### Defect formation energy, outward shift of the neighbours and maximum shift of a host atom across point defects in crystals that contain tin

Below are 8 point defects in crystals that contain tin. For each one, the table shows the defect formation energy, outward shift of the neighbours and maximum shift of a host atom that come out of our PBEsol calculations in VASP.

```
crystal     crystal structure                                             defect  defect formation energy (eV)  mean outward shift of neighbours (Å)  max. shift of a host atom (Å)
SnSeS                  I4_1md                        S vacancy, cell of 23 atoms                         1.414                                 0.103                            0.5
ScSn3                P6_3/mmc                Sc-on-Sn antisite, cell of 24 atoms                        -1.579                                -0.035                            0.3
Zr6AlSn                  Pm-3                       Zr vacancy, cell of 31 atoms                         1.986                                -0.010                            0.3
InCuSnO4                 Imma                       In vacancy, cell of 27 atoms                         3.675                                 0.125                            0.3
Si3SnC4                  P3m1  Sn-on-Si antisite (site 1 of 3), cell of 32 atoms                         2.454                                 0.173                            0.2
SnPb4Te3S2               R-3m   S-on-Te antisite (site 1 of 2), cell of 30 atoms                        -0.236                                -0.175                            0.2
Ba2TiSnO6                Amm2                       Ba vacancy, cell of 29 atoms                         9.038                                 0.064                            0.1
Ni3Sn                P6_3/mmc                       Ni vacancy, cell of 23 atoms                         0.645                                -0.015                            0.1
```

The Sn-on-Si antisite in Si3SnC4 has the largest outward shift of the neighbours in the table, 0.173 Å, and the S-on-Te antisite in SnPb4Te3S2 has the smallest, -0.175 Å. The table shows a clear tendency. Crystals whose outward shift of the neighbours is larger mostly have a defect formation energy that is higher too. Compare the Sn-on-Si antisite in Si3SnC4 with the Ba vacancy in Ba2TiSnO6. With 0.173 Å against 0.064 Å, the Sn-on-Si antisite in Si3SnC4 has the larger outward shift of the neighbours, yet its defect formation energy of 2.454 eV comes out lower than the 9.038 eV we find for the Ba vacancy in Ba2TiSnO6. These are neutral defects, and the energies assume atoms are exchanged with the pure elements.